Here are 15 films that contain oxygen. The columns show mean nearest-neighbour distance, surface energy and band gap. These are calculated values. The method is AM05, and the program is SIESTA.

```
crystal        crystal structure    film  mean nearest-neighbour distance (Å)  surface energy (J/m²)  band gap (eV)
YNbO4(001)                  P2/c   5.3 Å                               1.9252                   0.91          4.032
LaLuO3(11-20)               P3m1   5.6 Å                               2.1661                   1.29          2.989
MgZn3O4(010)                Amm2   3.9 Å                               1.9143                   3.04          0.000
Ti2O3(0001)                 R-3c   7.0 Å                               1.9146                   1.81          0.000
RbReO4(001)               I4_1/a  13.0 Å                               1.9474                   0.12          4.196
Cu2O(111)                  Pn-3m   7.3 Å                               1.8396                   0.96          0.672
CsClO3(11-20)                R3m  12.7 Å                               1.8599                   0.14          4.910
AgAsO2(001)                   C2   6.3 Å                               1.9216                   0.31          2.362
LiTaO3(11-20)                R-3   5.3 Å                               1.9032                   0.67          4.022
In2O3(0001)               P3_121   9.8 Å                               2.1176                   1.38          0.495
LiVO2(11-20)                R-3m   4.1 Å                               1.9219                   1.53          0.000
WO2(100)                  rutile  10.0 Å                               1.9319                   1.68          0.000
GeO2(0001)                P3_221   5.7 Å                               1.7208                   1.60          1.891
NbCuO3(100)                 C2/m   7.6 Å                               1.8440                   0.46          1.517
HfO2(110)               I4_1/amd   5.7 Å                               1.9493                   1.54          4.114
```

The surface energy tends to go against the band gap. Crystals whose band gap is larger mostly have a surface energy that is lower. HfO2(110) and NbCuO3(100) break this trend. HfO2(110) has the larger band gap of the two, 4.114 eV against 1.517 eV. Yet its surface energy is higher: 1.54 J/m² against 0.46 J/m².

The same kind of exception appears with YNbO4(001) and AgAsO2(001). YNbO4(001) has the larger band gap of the two. It has 4.032 eV, and AgAsO2(001) has 2.362 eV. The surface energy of YNbO4(001) is nonetheless higher. YNbO4(001) has 0.91 J/m², and AgAsO2(001) has 0.31 J/m². RbReO4(001) and HfO2(110) have nearly the same band gap: 4.196 eV and 4.114 eV. Their surface energy differs clearly: 0.12 J/m² and 1.54 J/m².